The table lists the minimum direct gaps of 6 crystals of space group R3, calculated with HSE03 in VASP 6.6.1. Structures used here come from an earlier relaxation with PBEsol. No calculation is needed for the mean atomic mass, which follows from the formula.

\begin{tabular}{lrr}
\hline
crystal & mean atomic mass (u) & minimum direct gap (eV) \\
\hline
Al2Te3 & 87.35 & 1.246 \\
Al2Se3 & 58.18 & 1.940 \\
Al2S3 & 30.03 & 2.925 \\
VZn2BO6 & 28.85 & 3.913 \\
Ca2VBO6 & 23.79 & 4.097 \\
ScAlIn2O6 & 39.76 & 4.381 \\
\hline
\end{tabular}

The minimum direct gap is largest for ScAlIn2O6 (4.381 eV) and smallest for Al2Te3 (1.246 eV). Where the minimum direct gap is larger, the mean atomic mass is mostly lower. ScAlIn2O6 departs from this pattern relative to VZn2BO6. Its minimum direct gap is larger, 4.381 eV against 3.913 eV, while its mean atomic mass is higher, 39.76 u against 28.85 u. The 3 crystals that contain oxygen have a mean minimum direct gap of 4.130 eV, the others one of 2.037 eV. Replacing one element with the next heavier one of its group lowers the minimum direct gap each time: Al2S3 2.925 eV, Al2Se3 1.940 eV, Al2Te3 1.246 eV.